### Crystals of space group R-3m that contain fluorine: elastic constant C13, minimum optical phonon frequency and lattice parameter a

Here are 18 crystals of space group R-3m that contain fluorine. Their elastic constant C13, minimum optical phonon frequency and lattice parameter a were calculated with SevenNet-l3i5 in SevenNet 0.13.0.

```
crystal,C13 (GPa),min. optical phonon at Γ (cm⁻¹),a (Å)
Na4LiF5,28.20,75.6,3.24
K2Na3F5,21.95,63.6,3.51
GaCuF4,63.45,-33.8,3.69
LiScF4,32.73,-140.1,3.71
ScAuF4,45.57,53.5,3.75
ScAgF4,50.37,73.7,3.79
AgHF2,40.12,78.7,3.83
InCuF4,54.13,-83.6,3.86
YAgF4,43.90,59.5,3.99
KYF4,24.49,87.2,4.04
CaPbF4,53.53,83.9,4.08
LuTeF,27.86,29.2,4.09
KBiF4,21.06,13.5,4.19
SrPbF4,48.94,63.7,4.20
RbBiF4,22.83,-69.6,4.23
Ba2CuO2F,31.53,40.5,4.24
CsBiF4,25.38,-95.9,4.27
BaPbF4,46.16,29.3,4.35
```

I see no consistent link between the minimum optical phonon frequency and the lattice parameter a in these data. Where the table lists a negative frequency, read it as imaginary. The structure is then not stable in this form.